Table of elastic constant C13, Young's modulus and transverse speed of sound for crystals of space group P-3m1 that contain oxygen

What follows is a table of elastic constant C13, Young's modulus and transverse speed of sound for 11 crystals of space group P-3m1 that contain oxygen, computed with the unnamed code at the PBE level.

\begin{tabular}{lrrr}
\hline
crystal & C13 (GPa) & Young's modulus (GPa) & transverse speed of sound (km/s) \\
\hline
V2In4O7 & 15 & 24.7 & 1.39 \\
GaInCu2O4 & 96 & 113.1 & 2.62 \\
ScInCu2O4 & 95 & 112.2 & 2.78 \\
Mn2NiO3 & 116 & 143.5 & 3.01 \\
Zn2NiO3 & 124 & 168.0 & 3.07 \\
LaYAl2O6 & 137 & 152.7 & 3.42 \\
Sr2MgNb2PbO9 & 81 & 189.6 & 3.49 \\
AlGaCu2O4 & 89 & 178.8 & 3.51 \\
LuYAl2O6 & 143 & 223.1 & 3.86 \\
Sr3MgNb2O9 & 79 & 195.3 & 3.87 \\
La2Al3BiO9 & 93 & 298.1 & 4.10 \\
\hline
\end{tabular}

Of all entries, La2Al3BiO9 has the highest Young's modulus, at 298.1 GPa, while V2In4O7 has the lowest Young's modulus, at 24.7 GPa. Across the table, crystals with a higher Young's modulus tend to have a higher transverse speed of sound as well, although the trend is not strict. One departure from this trend is GaInCu2O4: its Young's modulus of 113.1 GPa is higher than that of ScInCu2O4 (112.2 GPa), yet its transverse speed of sound, 2.62 km/s, is lower than the 2.78 km/s of ScInCu2O4.